For this screening we calculated the volume per atom and shortest interatomic distance of 11 crystals with the rock-salt structure using PBEsol as implemented in the unnamed code, and the results are collected in the table.

<table>
<tr><th>crystal</th><th>volume per atom (Å³)</th><th>shortest distance (Å)</th></tr>
<tr><td>BP</td><td>9.9</td><td>2.14</td></tr>
<tr><td>NbC</td><td>11.0</td><td>2.23</td></tr>
<tr><td>MoP</td><td>14.7</td><td>2.45</td></tr>
<tr><td>CrGe</td><td>15.0</td><td>2.47</td></tr>
<tr><td>EuO</td><td>15.3</td><td>2.48</td></tr>
<tr><td>ZnS</td><td>15.8</td><td>2.51</td></tr>
<tr><td>PdGe</td><td>16.9</td><td>2.56</td></tr>
<tr><td>HgS</td><td>20.2</td><td>2.73</td></tr>
<tr><td>GaSb</td><td>23.1</td><td>2.85</td></tr>
<tr><td>SnTe</td><td>31.1</td><td>3.15</td></tr>
<tr><td>BaTe</td><td>41.8</td><td>3.47</td></tr>
</table>

The ranking by shortest interatomic distance and the ranking by volume per atom are identical here. At the top of the range, the shortest interatomic distance of BaTe is largest, at 3.47 Å. At the bottom sits BP, with 2.14 Å.